Calculations with VASP 6.6.1 at the PBEsol level have now been completed for 14 crystals that contain sulfur, and the table gives their Poisson's ratio and longitudinal speed of sound.

| crystal | structure | Poisson's ratio | longitudinal speed of sound (km/s) |
|---|---|---|---|
| Zr3HfSi4S4 | I4mm | 0.2303 | 6.74 |
| Be3HgS4 | P-43m | 0.2990 | 5.61 |
| AlInS3 | R3c | 0.3061 | 5.85 |
| RbNbS3 | Amm2 | 0.3152 | 4.08 |
| BeCdSeS | R3m | 0.3187 | 4.70 |
| NaLiS | half-Heusler | 0.3246 | 5.47 |
| Zn3CdSe3S | R3m | 0.3283 | 4.32 |
| Zn3Cd3SeS5 | P3m1 | 0.3476 | 4.50 |
| MgZnCdS3 | C222_1 | 0.3518 | 5.01 |
| ZnCd2TeS2 | P3m1 | 0.3553 | 3.88 |
| Mg2ZnCdS4 | Cm | 0.3565 | 5.21 |
| Mg3TeSeS | Imm2 | 0.3623 | 4.51 |
| Hg4TeS3 | P-4m2 | 0.3892 | 3.05 |
| AuS | zinc blende | 0.4625 | 3.35 |

As a rule, a higher Poisson's ratio goes along with a lower longitudinal speed of sound in this table. For Mg2ZnCdS4 and RbNbS3, things go the other way: Mg2ZnCdS4 leads in Poisson's ratio with 0.3565 against 0.3152, but its longitudinal speed of sound is higher, at 5.21 km/s compared with 4.08 km/s. Ranked by Poisson's ratio, AuS stands at the top with 0.4625 and Zr3HfSi4S4 at the bottom with 0.2303.